Calculations with PBEsol in VASP gave effective hole mass and lattice parameter a for 16 crystals with the spinel structure, as tabulated below.

| crystal | hole mass (mₑ) | a (Å) |
|---|---|---|
| MgRh2O4 | 2.8 | 8.5239 |
| ZnCo2S4 | 2.0 | 9.4833 |
| CaAl2S4 | 1.8 | 10.5036 |
| GeNi2O4 | 1.6 | 8.1996 |
| Ga2CdO4 | 1.5 | 8.6368 |
| MgIn2O4 | 1.4 | 8.9532 |
| In2CdS4 | 0.9 | 10.8560 |
| Ga2CdS4 | 0.7 | 10.3650 |
| ZnGa2S4 | 0.7 | 10.0907 |
| Al2CdS4 | 0.7 | 10.2529 |
| ZrHf2N4 | 0.6 | 9.0154 |
| MgSc2S4 | 0.5 | 10.5839 |
| Y2CdS4 | 0.5 | 11.1360 |
| Y2CdSe4 | 0.3 | 11.6198 |
| Lu2CdSe4 | 0.3 | 11.4492 |
| Sc2CdSe4 | 0.3 | 11.1829 |

The 4 entries that contain oxygen have an average effective hole mass of 1.8 mₑ, compared with 0.8 mₑ for all other entries. The table shows a tendency for lattice parameter a to be smaller where effective hole mass is larger. CaAl2S4 and ZrHf2N4 do not fit this pattern. Effective hole mass is larger for CaAl2S4 (1.8 mₑ against 0.6 mₑ), while its lattice parameter a is larger (10.5036 Å against 9.0154 Å).